**Minimum direct gaps of crystals with the wurtzite structure**

Below are 14 crystals with the wurtzite structure with their minimum direct gaps. The values come from calculations with HSE06@PBE, run in GPAW. The structures come from an earlier relaxation with PBE. Note on the mean atomic mass: it is taken from the formula. It was not calculated.

| crystal | mean atomic mass (u) | minimum direct gap (eV) |
|---|---|---|
| MgO | 20.2 | 4.99 |
| AlN | 20.5 | 5.36 |
| BeS | 20.5 | 6.21 |
| BP | 20.9 | 3.59 |
| LiCl | 21.2 | 7.18 |
| AlP | 29.0 | 3.15 |
| GaN | 41.9 | 2.93 |
| GeC | 42.3 | 3.73 |
| BeSe | 44.0 | 4.93 |
| LiI | 66.9 | 5.25 |
| CdS | 72.2 | 1.99 |
| SiSn | 73.4 | 0.63 |
| AlSb | 74.4 | 1.51 |
| CdSe | 95.7 | 1.30 |

The minimum direct gap ranges from 0.63 eV for SiSn to 7.18 eV for LiCl. Crystals with a larger minimum direct gap mostly have a lower mean atomic mass. One exception is LiCl. It has a larger minimum direct gap than MgO (7.18 eV against 4.99 eV), but a higher mean atomic mass (21.2 u against 20.2 u). LiI and BP are another exception. LiI has the larger minimum direct gap (5.25 eV against 3.59 eV), but its mean atomic mass is higher: 66.9 u against 20.9 u.